## Maximum shift of a host atom, defect formation energy and outward shift of the neighbours for a set of point defects in crystals that contain niobium

Below, 10 point defects in crystals that contain niobium are compared by their maximum shift of a host atom, defect formation energy and outward shift of the neighbours. Every entry is a calculated result, obtained with SevenNet-0 in SevenNet.

\begin{tabular}{lrrrrr}
\hline
crystal & crystal structure & defect & max. shift of a host atom (Å) & defect formation energy (eV) & mean outward shift of neighbours (Å) \\
\hline
HfTa2Nb2C5 & Cm & C vacancy (site 1 of 5), cell of 29 atoms & 0.1 & 0.9 & 0.08 \\
TiNb2MoN4 & P-6m2 & N vacancy (next to 3 Mo and 3 Nb), cell of 31 atoms & 0.0 & 2.2 & 0.02 \\
Ti3NbO8 & P2/m & O vacancy (site 1 of 4), cell of 23 atoms & 0.3 & 4.9 & 0.23 \\
TaNb3C4 & Pm-3m & C vacancy (next to 4 Nb and 2 Ta), cell of 31 atoms & 0.1 & 0.3 & 0.10 \\
HfNbC2 & P4/mmm & Nb-on-Hf antisite, cell of 32 atoms & 0.0 & 1.0 & -0.02 \\
Sr2NbRuO6 & I4/m & O vacancy (6-fold site), cell of 29 atoms & 0.2 & 4.4 & 0.05 \\
TaNbB2O8 & I-4m2 & Ta-on-B antisite (site 2 of 2), cell of 48 atoms & 0.3 & 3.1 & 0.32 \\
Ti2Nb2CN3 & Cmmm & N vacancy (next to 2 Nb and 4 Ti), cell of 31 atoms & 0.1 & 2.0 & 0.07 \\
TaNbAl2O8 & Cm & Al vacancy (site 1 of 2), cell of 35 atoms & 0.2 & 12.1 & 0.14 \\
NbMoN2 & Pmm2 & N vacancy (next to 2 Mo and 4 Nb), cell of 31 atoms & 0.1 & 2.0 & 0.01 \\
\hline
\end{tabular}

- The outward shift of the neighbours ranges from -0.02 Å for the Nb-on-Hf antisite in HfNbC2 to 0.32 Å for the Ta-on-B antisite in TaNbB2O8.
- In general, the outward shift of the neighbours rises with the maximum shift of a host atom, though not in every case.
- The tendency does not hold for the O vacancy in Sr2NbRuO6 and the C vacancy in TaNb3C4. Of the two, the O vacancy in Sr2NbRuO6 has the larger maximum shift of a host atom, at 0.2 Å compared with 0.1 Å. Its outward shift of the neighbours, however, is smaller: 0.05 Å compared with 0.10 Å.
- Averaged over the 4 crystals that contain oxygen, the outward shift of the neighbours is 0.18 Å. The remaining crystals average 0.04 Å.

Each defect is neutral. The atoms added or removed are exchanged with the pure elements, and the energies refer to this.